Listed below are the Poisson's ratio and volume per atom of 14 crystals that contain thorium. All values were calculated with r2SCAN in the unnamed plane-wave code.

```
crystal	Poisson's ratio	volume per atom (Å³)
ThRu2 (cubic Laves)	0.4764	18.54
Th2AsP (P4/mmm)	0.3401	23.45
Th4AsP3 (Im-3m)	0.3391	22.99
ThMg2 (cubic Laves)	0.3268	26.06
Th2AsPTe2 (P-4m2)	0.2925	27.15
Th4As3PTe4 (I-42m)	0.2912	27.42
ThAl8Pd4 (I4/mmm)	0.2619	16.40
Th3Sc (Cu3Au type)	0.2530	30.71
Th2BrN2Cl (P2_1/m)	0.2482	20.57
Th2InH4 (I4/mcm)	0.2346	14.19
Th2GaH4 (I4/mcm)	0.2337	13.30
Th2AlH4 (I4/mcm)	0.2254	13.57
ThWB4 (Cmmm)	0.1666	11.37
ThMoB4 (Cmmm)	0.1663	11.38
```

In the table, the highest Poisson's ratio belongs to ThRu2 (0.4764) and the lowest Poisson's ratio to ThMoB4 (0.1663). The crystals with a larger volume per atom mostly also have a higher Poisson's ratio. Th3Sc runs against this tendency: its volume per atom is larger than that of ThRu2 (30.71 Å³ vs. 18.54 Å³), but its Poisson's ratio is lower (0.2530 vs. 0.4764).